We calculate the mean nearest-neighbour distance and formation energy of 21 crystals of space group Imma. We use PET-MAD-S 1.6 and run the calculations in UPET. The table below shows the results.

```json
[
  {"crystal": "Hf2SnN4", "mean nearest-neighbour distance (Å)": 2.10, "formation energy (eV/atom)": -1.20},
  {"crystal": "TaNbC2", "mean nearest-neighbour distance (Å)": 2.23, "formation energy (eV/atom)": -0.72},
  {"crystal": "ZrNbN2", "mean nearest-neighbour distance (Å)": 2.25, "formation energy (eV/atom)": -1.53},
  {"crystal": "ZrHfIn2N4", "mean nearest-neighbour distance (Å)": 2.28, "formation energy (eV/atom)": -0.89},
  {"crystal": "Zr2CN", "mean nearest-neighbour distance (Å)": 2.32, "formation energy (eV/atom)": -1.58},
  {"crystal": "PtMoS4", "mean nearest-neighbour distance (Å)": 2.41, "formation energy (eV/atom)": -0.51},
  {"crystal": "MoSnS4", "mean nearest-neighbour distance (Å)": 2.45, "formation energy (eV/atom)": -0.58},
  {"crystal": "PdPbS2", "mean nearest-neighbour distance (Å)": 2.46, "formation energy (eV/atom)": -0.51},
  {"crystal": "TiSnS4", "mean nearest-neighbour distance (Å)": 2.47, "formation energy (eV/atom)": -1.00},
  {"crystal": "AlCu", "mean nearest-neighbour distance (Å)": 2.57, "formation energy (eV/atom)": -0.11},
  {"crystal": "TiSnSe4", "mean nearest-neighbour distance (Å)": 2.60, "formation energy (eV/atom)": -0.83},
  {"crystal": "AlCuAg", "mean nearest-neighbour distance (Å)": 2.60, "formation energy (eV/atom)": 0.14},
  {"crystal": "HfSnTe2S2", "mean nearest-neighbour distance (Å)": 2.66, "formation energy (eV/atom)": -0.79},
  {"crystal": "TiMo", "mean nearest-neighbour distance (Å)": 2.68, "formation energy (eV/atom)": -0.17},
  {"crystal": "CdCuAg", "mean nearest-neighbour distance (Å)": 2.68, "formation energy (eV/atom)": 0.06},
  {"crystal": "MgCuAg", "mean nearest-neighbour distance (Å)": 2.68, "formation energy (eV/atom)": -0.08},
  {"crystal": "MgCuHg", "mean nearest-neighbour distance (Å)": 2.70, "formation energy (eV/atom)": -0.04},
  {"crystal": "InCuAu", "mean nearest-neighbour distance (Å)": 2.71, "formation energy (eV/atom)": -0.04},
  {"crystal": "Ag2BrCl", "mean nearest-neighbour distance (Å)": 2.81, "formation energy (eV/atom)": -0.58},
  {"crystal": "TeSe", "mean nearest-neighbour distance (Å)": 2.88, "formation energy (eV/atom)": 0.14},
  {"crystal": "Pb2TeS", "mean nearest-neighbour distance (Å)": 2.99, "formation energy (eV/atom)": -0.38}
]
```

At the top of the mean nearest-neighbour distance scale stands Pb2TeS, with 2.99 Å. At the bottom stands Hf2SnN4, with 2.10 Å. The table shows a trend. The formation energy is usually higher in crystals whose mean nearest-neighbour distance is larger. An exception is Ag2BrCl against AlCuAg: Ag2BrCl has the larger mean nearest-neighbour distance of the two (2.81 Å against 2.60 Å), yet its formation energy of −0.58 eV/atom is lower than that of AlCuAg (0.14 eV/atom). HfSnTe2S2 and MgCuAg match closely in mean nearest-neighbour distance, at 2.66 Å and 2.68 Å. In formation energy they differ clearly, with −0.79 eV/atom and −0.08 eV/atom.